Here we collect calculated values of the band gap, electron affinity and ionisation energy for 7 films with (001) faces that contain oxygen. Every value comes from HSE06 calculations run in Quantum ESPRESSO 7.5. The crystal structures had been relaxed beforehand with a different method, r2SCAN.

| crystal | crystal structure | film | band gap (eV) | electron affinity (eV) | ionisation energy (eV) |
|---|---|---|---|---|---|
| CaMoO4(001) | I4_1/a | 5.7 Å | 5.115 | 3.336 | 8.45 |
| SiO2(001) | rutile | 4.0 Å | 3.892 | 4.183 | 8.08 |
| CaSO4(001) | Cmcm | 3.5 Å | 6.431 | 1.599 | 8.03 |
| TiO2(001) | Pbcn | 9.8 Å | 4.017 | 4.004 | 8.02 |
| LiScO2(001) | P4_12_12 | 4.9 Å | 4.297 | 1.424 | 5.72 |
| ZrTiO4(001) | P2_1 | 15.3 Å | 3.422 | 1.272 | 4.69 |
| BaO(001) | rock salt | 8.4 Å | 2.938 | 0.899 | 3.84 |

The band gap and the ionisation energy tend to rise together: a larger band gap mostly goes with a higher ionisation energy. Compare LiScO2(001) with SiO2(001). The band gap is 4.297 eV for LiScO2(001) and 3.892 eV for SiO2(001), so LiScO2(001) has the larger band gap, but its ionisation energy is lower: 5.72 eV against 8.08 eV. The largest band gap in the table belongs to CaSO4(001), at 6.431 eV, and the smallest to BaO(001), at 2.938 eV.